### Mean nearest-neighbour distance, density, minimum optical phonon frequency and maximum zone-centre phonon frequency without LO shift of crystals of space group Cmmm

For 12 crystals of space group Cmmm, mean nearest-neighbour distance, density, minimum optical phonon frequency and maximum zone-centre phonon frequency without LO shift were calculated with MACE-MPA-0 using MACE 0.3.16 and are tabulated below.

```
crystal     mean nearest-neighbour distance (Å)  density (g/cm³)  min. optical phonon at Γ (cm⁻¹)  max. phonon at Γ, no LO shift (cm⁻¹)
TaSi                                      2.592            11.19                              -82                                 320.4
ZrHfN                                     2.249             9.88                               28                                 476.5
TaSeO                                     2.239             9.08                               35                                 543.2
Ti2SnPb3O9                                2.111             8.32                             -168                                 769.3
Nb4CN3                                    2.196             7.96                              -60                                 564.6
TiAl2W                                    2.716             7.58                              100                                 291.6
La3TiBi2O9                                2.179             7.29                             -232                                 630.4
SrCa2Pd3O6                                2.163             6.12                             -142                                 579.2
Sr3NbRu2O9                                2.156             5.96                              -66                                 694.2
Sr3HfTi2O9                                2.126             5.84                             -203                                 821.6
CrW2O9                                    1.882             5.22                             -464                                 883.6
TiSi                                      2.607             4.37                              148                                 376.0
```

At 148 cm⁻¹, the minimum optical phonon frequency of TiSi is the highest minimum optical phonon frequency in the table. At -464 cm⁻¹, that of CrW2O9 is the lowest minimum optical phonon frequency. Crystals with a larger mean nearest-neighbour distance mostly have a higher minimum optical phonon frequency. Compared with TaSeO, TaSi has the larger mean nearest-neighbour distance (2.592 Å against 2.239 Å), yet its minimum optical phonon frequency of -82 cm⁻¹ is lower than the 35 cm⁻¹ of TaSeO. Likewise, La3TiBi2O9 has a larger mean nearest-neighbour distance than Ti2SnPb3O9 (2.179 Å against 2.111 Å), and its minimum optical phonon frequency (-232 cm⁻¹) is nonetheless lower than that of Ti2SnPb3O9 (-168 cm⁻¹).

Negative frequencies in this table denote imaginary frequencies. They indicate that the structure is not stable in this form.